**Calculated maximum zone-centre phonon frequency without LO shift and Young's modulus for crystals of three elements**

All values in the table come from MACE-MPA-0 calculations in MACE, and they cover the maximum zone-centre phonon frequency without LO shift and Young's modulus of 9 crystals of three elements.

```
crystal    structure  max. phonon at Γ, no LO shift (cm⁻¹)  Young's modulus (GPa)
Eu2MgO3         Immm                                 387.4                  141.0
ScVAl2          Pmmm                                 296.8                  132.0
Zr2NbAl9        C2/m                                 377.1                  233.7
TaNiSi2       Pmn2_1                                 377.9                  132.3
Fe4Si3Ge          R3                                 367.5                  286.6
Pd3Pt3Sb2      I-4m2                                 165.2                   90.2
ZrGeO4          Cmmm                                 742.1                  248.4
ScVGa2          Pmmm                                 227.9                  126.6
W2TeO9          Cmmm                                 912.8                  241.5
```

Broadly speaking, a crystal with a higher maximum zone-centre phonon frequency without LO shift also has a higher Young's modulus, but the pattern is not strict. Compare Eu2MgO3 with Fe4Si3Ge. The maximum zone-centre phonon frequency without LO shift of Eu2MgO3 is higher (387.4 cm⁻¹ against 367.5 cm⁻¹), and still its Young's modulus of 141.0 GPa is lower than that of Fe4Si3Ge, which is 286.6 GPa.